This table holds calculated longitudinal speed of sound and bulk modulus for 15 crystals of three elements. The calculations used MACE-MPA-0+D3(BJ) and were run in MACE.

```
crystal      structure  longitudinal speed of sound (km/s)  bulk modulus (GPa)
GeSiC2           P-4m2                               8.957              195.60
Mg3Be2O5          Imm2                               8.206              122.42
W2MoSi6           C222                               8.156              322.76
Ti3VO8              Cm                               7.967              162.87
Sc3AlO6             Cm                               7.769              141.86
Sc3Ga5N8         I-4m2                               6.744              147.92
TiNiGe    half-Heusler                               5.981              149.07
YTaO4             C2/m                               5.775              148.21
Lu3YO6              R3                               5.468              156.84
GaAlAs2         Pmn2_1                               5.382               81.83
Ga3InO6             Cm                               5.132               86.76
Zn3CdO4           Amm2                               5.000              108.13
In3As2P         Cmc2_1                               4.270               62.74
AlGa5Sb6          C222                               4.110               55.58
Zn2PI             P3m1                               3.323               39.46
```

The longitudinal speed of sound ranges from 3.323 km/s for Zn2PI to 8.957 km/s for GeSiC2. Crystals with a higher bulk modulus mostly have a higher longitudinal speed of sound as well. An exception: Lu3YO6 has a higher bulk modulus than Mg3Be2O5 (156.84 GPa against 122.42 GPa), yet its longitudinal speed of sound of 5.468 km/s is lower than the 8.206 km/s of Mg3Be2O5.